This table holds 13 crystals of three elements. The Young's modulus and Debye temperature shown for each were calculated with GFN1-xTB in tblite.

| crystal | Young's modulus (GPa) | elastic Debye temperature (K) |
|---|---|---|
| B2PN (Pmn2_1) | 443 | 1228 |
| Si4GeC5 (R3m) | 319 | 885 |
| B4As3P (P-43m) | 305 | 725 |
| Si3SnC4 (Pmm2) | 294 | 749 |
| Si3PbC4 (Cm) | 265 | 618 |
| V5CN4 (I4/m) | 206 | 575 |
| Si4Ge3Sn (P-43m) | 89 | 342 |
| Al2AsP (P3m1) | 85 | 390 |
| Si3Ge2Sn (Imm2) | 83 | 325 |
| Al5InP6 (P3m1) | 82 | 403 |
| GaAl3As4 (Pmm2) | 74 | 307 |
| TaSi3Ge4 (P-43m) | 52 | 229 |
| Cu2HgBr4 (I-42m) | 19 | 128 |

A higher Debye temperature tends to come with a higher Young's modulus here, although the pattern is not strict. Compare Al5InP6 with Si4Ge3Sn: with Debye temperature values of 403 K and 342 K, the Debye temperature of Al5InP6 is higher. Its Young's modulus, however, is lower, at 82 GPa against 89 GPa.

Averaged over the 4 crystals that contain carbon, the Young's modulus is 271 GPa, against 137 GPa for the rest. Of all entries, B2PN has the highest Young's modulus, at 443 GPa, and Cu2HgBr4 the lowest, at 19 GPa.